# Computed band gaps of crystals that contain oxygen

Using the unnamed code at the B3LYP level, we obtain the band gaps of 11 crystals that contain oxygen, listed in the table. The formula fixes the mean atomic mass, so this column is not a calculated result.

```
crystal                    mean atomic mass (u)  band gap (eV)
TaO (P6/mmm)                              98.47            0.0
HfIn4SiO6 (P312)                          63.49            0.9
BaSnO3 (cubic perovskite)                 60.81            2.9
K2O (antifluorite)                        31.40            3.4
Na2O (antifluorite)                       20.66            3.8
TeO2 (P2_12_12_1)                         53.20            4.5
CdAl2O4 (spinel)                          32.91            4.9
BaZrO3 (cubic perovskite)                 55.31            5.1
ZnAl2O4 (spinel)                          26.19            6.3
SiO2 (P4_12_12)                           20.03            7.8
BeO (wurtzite)                            12.51           10.1
```

Among the crystals, BeO reaches the largest band gap with 10.1 eV, while TaO shows the smallest band gap with 0.0 eV. The band gap and the mean atomic mass tend to run in opposite directions: where the band gap is larger, the mean atomic mass is usually lower. BaZrO3 departs from this tendency. Its band gap is larger than that of K2O (5.1 eV against 3.4 eV), but its mean atomic mass is higher (55.31 u against 31.40 u).